**Crystals that contain lutetium and their Debye temperature, Young's modulus and minimum direct gap**

The Debye temperature, Young's modulus and minimum direct gap of 6 crystals that contain lutetium are given below. Each value is a calculated result. The calculations used PBE in VASP 6.6.1.

| crystal | elastic Debye temperature (K) | Young's modulus (GPa) | minimum direct gap (eV) |
|---|---|---|---|
| Lu2HgS4 (spinel) | 218.0 | 62.87 | 0.37 |
| LuY2Ni3Sb3 (P3m1) | 324.4 | 143.14 | 0.94 |
| LuSc2AlO6 (R3) | 562.2 | 211.48 | 4.47 |
| LuTaO4 (P2_1) | 430.0 | 219.43 | 3.39 |
| LuAl2BiO6 (R3) | 496.9 | 224.77 | 3.07 |
| LaLuAl2O6 (I-42m) | 603.7 | 291.40 | 3.91 |

- Crystals with a larger minimum direct gap mostly have a higher Debye temperature as well. This is a tendency, not a strict rule.
- Compare LuSc2AlO6 with LaLuAl2O6. The minimum direct gap is larger for LuSc2AlO6, at 4.47 eV against 3.91 eV. The Debye temperature of LuSc2AlO6, 562.2 K, is nevertheless lower than that of LaLuAl2O6, 603.7 K.
- 3 crystals contain aluminium. Their mean minimum direct gap is 3.82 eV. The mean for the others is 1.57 eV.